For this entry we calculated the band gaps of 9 crystals that contain zinc, using HISS+SOC as implemented in the unnamed plane-wave code. We did not relax the structures again here. They come from an earlier relaxation with r2SCAN. The mean atomic mass is not a calculated result. It follows directly from the formula.

```
crystal,band gap (eV),mean atomic mass (u)
CaZn3Ga (I4mm),0.00,61.2
SrZn3Ga (I4mm),0.00,70.7
BaZn3Ga (I4mm),0.00,80.6
ZnGaAuSe3 (Cm),0.77,94.8
ZnGaCuSe3 (Cm),1.60,72.6
ZnCd5Te6 (P31m),1.64,116.1
ZnCd2Te3 (Cmc2_1),1.78,112.2
ZnTe (R3m),2.32,96.5
ZnTe (wurtzite),2.32,96.5
```

If you sort by mean atomic mass, you will see the band gap climb along with it for most of the crystals, though not for every one. For ZnCd5Te6 and ZnTe (R3m) the rule breaks down. The mean atomic mass is 116.1 u for ZnCd5Te6 and 96.5 u for ZnTe (R3m), while the band gap is 1.64 eV for ZnCd5Te6 and 2.32 eV for ZnTe (R3m), so the band gap of ZnCd5Te6 is smaller. The mean atomic mass barely differs between ZnGaAuSe3 (94.8 u) and ZnTe (R3m) (96.5 u). The band gap does: 0.77 eV against 2.32 eV.